**Crystals of space group Pm: densities of states near the Fermi level**

For this table we took 11 crystals of space group Pm and ran PW91 calculations in GPAW 26.7.0 to get their densities of states near the Fermi level. Before any of this, the crystal structures had been relaxed with PBE. Unlike the other columns, the mean atomic mass needed no calculation, since the formula fixed it.

```json
[
  {"crystal": "HfNiIr2Si4", "DOS within 0.2 eV of the Fermi level (states/eV per atom)": 0.513, "mean atomic mass (u)": 91.75},
  {"crystal": "Pd2Te2SeS", "DOS within 0.2 eV of the Fermi level (states/eV per atom)": 0.421, "mean atomic mass (u)": 96.51},
  {"crystal": "Zr2Ti2Si3Ge", "DOS within 0.2 eV of the Fermi level (states/eV per atom)": 0.366, "mean atomic mass (u)": 54.38},
  {"crystal": "Sn2Te2SeS", "DOS within 0.2 eV of the Fermi level (states/eV per atom)": 0.366, "mean atomic mass (u)": 100.61},
  {"crystal": "Ni3PtSiGe3", "DOS within 0.2 eV of the Fermi level (states/eV per atom)": 0.351, "mean atomic mass (u)": 77.14},
  {"crystal": "CoPt3Si3Ge", "DOS within 0.2 eV of the Fermi level (states/eV per atom)": 0.305, "mean atomic mass (u)": 100.13},
  {"crystal": "Pd2Pt2Si3Ge", "DOS within 0.2 eV of the Fermi level (states/eV per atom)": 0.262, "mean atomic mass (u)": 94.99},
  {"crystal": "Pt3IrSi3Ge", "DOS within 0.2 eV of the Fermi level (states/eV per atom)": 0.260, "mean atomic mass (u)": 116.79},
  {"crystal": "Ni3RuSi3Ge", "DOS within 0.2 eV of the Fermi level (states/eV per atom)": 0.240, "mean atomic mass (u)": 54.25},
  {"crystal": "GeSn4Pb3", "DOS within 0.2 eV of the Fermi level (states/eV per atom)": 0.212, "mean atomic mass (u)": 146.13},
  {"crystal": "Si3GeSn4", "DOS within 0.2 eV of the Fermi level (states/eV per atom)": 0.083, "mean atomic mass (u)": 78.97}
]
```

HfNiIr2Si4 stood out with the highest density of states near the Fermi level of the set, 0.513 states/eV per atom, and Si3GeSn4 with the lowest density of states near the Fermi level, 0.083 states/eV per atom. The mean atomic masses and densities of states near the Fermi level in the table did not line up in any clear way. We grouped together the 8 crystals that contain germanium. Their density of states near the Fermi level averaged 0.260 states/eV per atom, while the other crystals averaged 0.433 states/eV per atom.